Volume per atom, Young's modulus, formation energy and density, calculated with SevenNet-l3i5 in SevenNet 0.13.0, for 10 crystals that contain nickel. Values are below.

```
crystal,structure,volume per atom (Å³),Young's modulus (GPa),formation energy (eV/atom),density (g/cm³)
CoNi2Pt3,C2/m,13.6,196.4,-0.032,15.5
InNi3,I4/mmm,13.0,130.6,-0.077,9.3
Mn3Ni3Ge2,R-3m,11.5,100.7,-0.175,8.8
MnCoNi3Pd3,Pmm2,12.9,180.9,-0.040,9.8
Fe5Co3Ni2,Cmmm,11.3,203.2,-0.086,8.5
NiPtSi,half-Heusler,14.1,97.2,-0.628,11.0
NiPd3Ir2Si3,Pm,13.9,125.8,-0.624,11.3
Ni2Pd,P-3m1,12.7,171.6,0.060,9.8
TiCoNiSi6,Imm2,14.0,122.3,-0.380,4.4
VFeNiGe,F-43m,11.9,106.9,-0.193,8.3
```

Trend: higher Young's modulus, higher formation energy. It holds for most rows, not all. Fe5Co3Ni2 is an exception with respect to Ni2Pd. Its Young's modulus is higher (203.2 GPa against 171.6 GPa), but its formation energy is lower (−0.086 eV/atom against 0.060 eV/atom).

A further exception is NiPd3Ir2Si3 versus Mn3Ni3Ge2. NiPd3Ir2Si3 has Young's modulus 125.8 GPa and formation energy −0.624 eV/atom. Mn3Ni3Ge2 has Young's modulus 100.7 GPa and formation energy −0.175 eV/atom. The higher Young's modulus goes with the lower formation energy here too. Largest value of Young's modulus is for Fe5Co3Ni2 (203.2 GPa). Smallest is for NiPtSi (97.2 GPa). Of these crystals, 4 contain cobalt. Their Young's moduli average 175.7 GPa, against 122.1 GPa for the others.